We calculated the band gaps of 12 crystals that contain hafnium with RPBE in GPAW 26.7.0. The table reports the results. The crystal structures had been relaxed beforehand with a different method, PBEsol. No calculation enters the mean atomic mass. It is derived from the formula of each crystal.

| crystal | band gap (eV) | mean atomic mass (u) |
|---|---|---|
| HfSiO4 (P2) | 4.95 | 45.10 |
| Hf2SiGeO8 (I-4) | 4.67 | 48.81 |
| ZrHfSi2O8 (C222) | 3.71 | 37.82 |
| HfTi3O8 (Pm) | 3.03 | 37.51 |
| HfPbO3 (cubic perovskite) | 2.53 | 86.74 |
| Hf3TiO8 (P-4m2) | 2.41 | 59.28 |
| HfTiPb2O6 (P4/mmm) | 2.40 | 73.68 |
| HfWO5 (I4mm) | 1.61 | 63.19 |
| HfTiGe2 (P4/mmm) | 0.00 | 92.90 |
| Hf2Mo2CN (Cmmm) | 0.00 | 95.82 |
| HfTiNb4Mn2P4 (Pm) | 0.00 | 69.31 |
| HfNb3 (P2/m) | 0.00 | 114.30 |

As a rule, a higher mean atomic mass goes with a smaller band gap, though the rule need not hold for every pair. HfPbO3 and HfWO5 form an exception. The mean atomic mass of HfPbO3 (86.74 u) is higher than that of HfWO5 (63.19 u). Even so, the band gap of HfPbO3 (2.53 eV) is larger than that of HfWO5 (1.61 eV). A mean band gap of 3.16 eV holds for the 8 crystals that contain oxygen. The rest have a mean of 0.00 eV.

The calculations leave open whether each of these crystals can be made. Some exist only as proposals on paper.